Mean nearest-neighbour distance, linear thermal expansion coefficient at 300 K and elastic constant C13 in a set of crystals that contain gallium

Calculations with PBEsol, run in VASP 6.6.1, provide the mean nearest-neighbour distance, linear thermal expansion coefficient at 300 K and elastic constant C13 of the 9 crystals that contain gallium listed below.

```
crystal          mean nearest-neighbour distance (Å)  linear thermal expansion at 300 K (×10⁻⁶/K)  C13 (GPa)
SrGaSnH (P3m1)                                2.1726                                           16         21
CaGaSiH (P3m1)                                2.0658                                           14         24
Ga2BSb3 (P3m1)                                2.4583                                            7         32
Ga2BiP (I-42d)                                2.4627                                            6         44
Ga3P2N (I-4m2)                                2.1857                                            6         77
Ga2AsP (I-42d)                                2.3812                                            5         55
GaAl3As4 (R3m)                                2.4575                                            5         37
GaAlAs2 (I-42d)                               2.4558                                            5         52
GaBN2 (P-4m2)                                 1.7030                                            4        176
```

A larger linear thermal expansion coefficient at 300 K is usually accompanied by a lower elastic constant C13 in this table. Not every pair follows the trend. Ga3P2N, whose linear thermal expansion coefficient at 300 K is larger than that of GaAl3As4 (6 ×10⁻⁶/K versus 5 ×10⁻⁶/K), has an elastic constant C13 of 77 GPa, which is higher than the 37 GPa found for GaAl3As4. Splitting the table into the 3 crystals that contain arsenic and the remainder gives mean linear thermal expansion coefficients at 300 K of 5 ×10⁻⁶/K and 9 ×10⁻⁶/K, respectively.